Calculated formation energies of crystals that contain oxygen

For 15 crystals that contain oxygen, the formation energies listed here were obtained from calculations with RPA@r2SCAN, carried out in VASP 6.6.1. Before these calculations, the structures were relaxed with a different method, HSE06. The mean atomic mass is not a result of the calculations. It follows directly from the chemical formula.

```
crystal	mean atomic mass (u)	formation energy (eV/atom)
MgSiO3 (Cmcm)	20.08	-2.9002
Mg2SiGeO6 (C2/m)	24.53	-2.5828
ZnSiO3 (Amm2)	28.29	-2.4401
MgGeO3 (Cmcm)	28.99	-2.2839
Li2LaAlO4 (C2/m)	30.47	-2.6656
CaGeO3 (cubic perovskite)	32.14	-2.4622
Zn2SiSnO6 (R3)	37.35	-2.0757
ZrO2 (fluorite)	41.07	-3.6521
GeSnO4 (I-4)	42.56	-1.6361
Zr3SnO8 (I-42m)	43.36	-3.2027
Sr3CaO4 (Pm-3m)	45.87	-3.0551
Ca2PbO4 (I4/mmm)	50.19	-2.0932
KTaO3 (R-3)	53.61	-2.8218
PbGeO3 (cubic perovskite)	65.57	-1.5147
ScTaPb2O6 (Fm-3m)	73.63	-2.5728
```

For the crystals listed, knowledge of the mean atomic mass gives little indication of the formation energy. GeSnO4 and Zr3SnO8 have nearly the same mean atomic mass (42.56 u and 43.36 u) but clearly different values of formation energy (-1.6361 eV/atom and -3.2027 eV/atom).